Point defects in crystals that contain oxygen compared by maximum shift of a host atom and maximum atomic spin moment

The maximum shift of a host atom and maximum atomic spin moment of 8 point defects in crystals that contain oxygen were calculated with PBE in VASP 6.6.1 and are gathered in the table that follows.

```
crystal    crystal structure                                      defect  max. shift of a host atom (Å)  max. spin moment of an atom (μB)
Cr3FeO6                   R3           Fe interstitial, cell of 41 atoms                           0.37                              3.58
SnO2                I4_1/amd                Sn vacancy, cell of 29 atoms                           0.60                              0.53
Al3GaO6                  R-3  Al vacancy (site 2 of 2), cell of 39 atoms                           0.22                              0.42
BaSrTi2O6               Imm2                Ti vacancy, cell of 29 atoms                           0.27                              0.39
RbClO3                   R3m                Cl vacancy, cell of 34 atoms                           1.24                              0.34
NaTiO2                  R-3m         Na-on-Ti antisite, cell of 28 atoms                           0.19                              0.33
MgCd2O3                P-3m1                Cd vacancy, cell of 23 atoms                           0.14                              0.24
RbLuO2                  R-3m            H interstitial, cell of 29 atoms                           0.19                              0.06
```

No crystal here exceeds the Fe interstitial in Cr3FeO6 in maximum atomic spin moment, and none falls below the H interstitial in RbLuO2, whose value of 0.06 μB compares with 3.58 μB for the Fe interstitial in Cr3FeO6. As a rule, though with exceptions, a crystal whose maximum atomic spin moment is larger also has a larger maximum shift of a host atom. Among the crystals that break the pattern are the Fe interstitial in Cr3FeO6 and the Cl vacancy in RbClO3, where a larger maximum atomic spin moment for the Fe interstitial in Cr3FeO6 (3.58 μB against 0.34 μB) goes with a smaller maximum shift of a host atom (0.37 Å against 1.24 Å).